**Work function, surface energy and density of states near the Fermi level of films with (110) faces**

We ran PBEsol calculations in Quantum ESPRESSO for 14 films with (110) faces. The table shows the resulting work function, surface energy and density of states near the Fermi level.

| crystal | crystal structure | film | work function (eV) | surface energy (J/m²) | DOS within 0.2 eV of the Fermi level (states/eV per atom) |
|---|---|---|---|---|---|
| BaSrCa8(110) | P4/m | 12.4 Å | 2.755 | 0.57 | 1.34 |
| CoNiRu2(110) | Pmmm | 4.2 Å | 5.226 | 2.40 | 1.30 |
| ScVAl2(110) | Pmmm | 9.1 Å | 3.927 | 1.57 | 1.22 |
| TiCo2Sn(110) | Heusler | 4.2 Å | 4.182 | 1.73 | 1.04 |
| FePt(110) | P4/mmm | 5.7 Å | 5.105 | 2.56 | 0.99 |
| BeCo(110) | CsCl type | 10.9 Å | 5.067 | 3.07 | 0.98 |
| MoAs(110) | I4_1md | 7.1 Å | 4.381 | 1.83 | 0.97 |
| TiAl(110) | P4/mmm | 12.0 Å | 4.146 | 1.81 | 0.90 |
| FeSi2(110) | fluorite | 9.4 Å | 4.854 | 1.78 | 0.74 |
| Ta3Mo3N4(110) | P4mm | 6.4 Å | 3.723 | 2.39 | 0.58 |
| BaGe2(110) | I4_1/amd | 8.3 Å | 3.178 | 0.61 | 0.43 |
| SrSi2(110) | I4_1/amd | 6.2 Å | 3.379 | 0.79 | 0.37 |
| GaBi(110) | zinc blende | 6.7 Å | 4.317 | 0.43 | 0.18 |
| CdSnS2(110) | P4/mmm | 8.4 Å | 4.006 | 0.32 | 0.11 |

Of all crystals here, CoNiRu2(110) has the largest work function (5.226 eV) and BaSrCa8(110) the smallest work function (2.755 eV). A larger work function tends to go with a higher surface energy. GaBi(110) and Ta3Mo3N4(110) break the trend. With 4.317 eV, the work function of GaBi(110) is larger than the 3.723 eV of Ta3Mo3N4(110). The surface energy of GaBi(110) is lower, though: 0.43 J/m² against 2.39 J/m². The work function of MoAs(110) is 4.381 eV, close to the 4.317 eV of GaBi(110). Yet the surface energy is 1.83 J/m² for MoAs(110) and 0.43 J/m² for GaBi(110). For the 3 crystals that contain cobalt, the work function averages 4.825 eV. The remaining crystals average 3.979 eV.